### Volume per atom, formation energy and density in a set of crystals of space group Pmmn

For 12 crystals of space group Pmmn, the table gives the volume per atom, formation energy and density. These values come from calculations with PET-MAD-S 1.6, carried out in UPET. The mean atomic mass in the table is taken from the formula rather than from the calculations.

```
crystal  volume per atom (Å³)  formation energy (eV/atom)  density (g/cm³)  mean atomic mass (u)
K3AuSi4                 29.10                     -0.1871              3.0                    53
NaAgCl2                 21.86                     -1.3761              3.8                    50
ScAlN2                   9.80                     -1.7823              4.2                    25
ZrTiSi4                 15.44                     -0.5941              4.5                    42
YScN2                   13.04                     -2.0557              5.2                    40
CdPbS2                  23.43                     -0.7108              6.8                    96
RuC2                     9.46                      0.4790              7.3                    42
Nb2CN                   11.15                     -0.9429              7.9                    53
TiTa                    17.69                      0.0895             10.7                   114
WSiGe                   14.19                     -0.0718             11.1                    95
TiW                     16.44                      0.2359             11.7                   116
Ta2SiC                  13.81                     -0.4411             12.1                   100
```

On the whole, crystals with a higher mean atomic mass also have a higher density, though the pattern is not without exceptions. One exception is K3AuSi4 compared with YScN2. Although the mean atomic mass of K3AuSi4 is higher, at 53 u against 40 u, its density of 3.0 g/cm³ is lower than the 5.2 g/cm³ of YScN2. That K3AuSi4 is less dense than YScN2 despite its heavier atoms follows from the room they take up. The volume per atom is 29.10 Å³ for K3AuSi4 and 13.04 Å³ for YScN2, and since density is mean atomic mass divided by volume per atom, this accounts for the difference. Compare CdPbS2 with WSiGe. The mean atomic mass is almost equal (96 u against 95 u), while the density is 6.8 g/cm³ for the one and 11.1 g/cm³ for the other.